The following table gives calculated values of density, maximum zone-centre phonon frequency without LO shift and volume per atom for 8 crystals that contain palladium. All calculations used PET-OMat-S and were run in UPET 0.3.1.

| crystal | structure | density (g/cm³) | max. phonon at Γ, no LO shift (cm⁻¹) | volume per atom (Å³) |
|---|---|---|---|---|
| Fe2CoPd3 | Amm2 | 9.88 | 237.4 | 13.72 |
| PdPtSi2 | Pmc2_1 | 9.76 | 388.7 | 15.21 |
| Cu4Pd | I4/m | 9.52 | 218.2 | 12.58 |
| LiAl2CuPd4 | R-3m | 8.25 | 413.9 | 13.84 |
| NiPdSiGe | Pmm2 | 7.96 | 275.5 | 13.87 |
| LiPd | WC type | 6.65 | 380.4 | 14.14 |
| La2CuPdSi4 | Amm2 | 5.96 | 374.9 | 19.50 |
| Na2PdAs2 | Cmcm | 4.31 | 276.4 | 23.31 |

A larger volume per atom mostly goes with a lower density in this table. The trend does not hold for every pair. PdPtSi2 has the larger volume per atom (15.21 Å³ against 13.84 Å³), yet its density is higher than that of LiAl2CuPd4 (9.76 g/cm³ against 8.25 g/cm³). The larger volume per atom of PdPtSi2 would lower its density, but its mean atomic mass of 89.4 u, compared with 68.8 u for LiAl2CuPd4, raises it by more. Hence PdPtSi2 is the denser of the two. Of all entries, Fe2CoPd3 has the highest density (9.88 g/cm³) and Na2PdAs2 the lowest (4.31 g/cm³).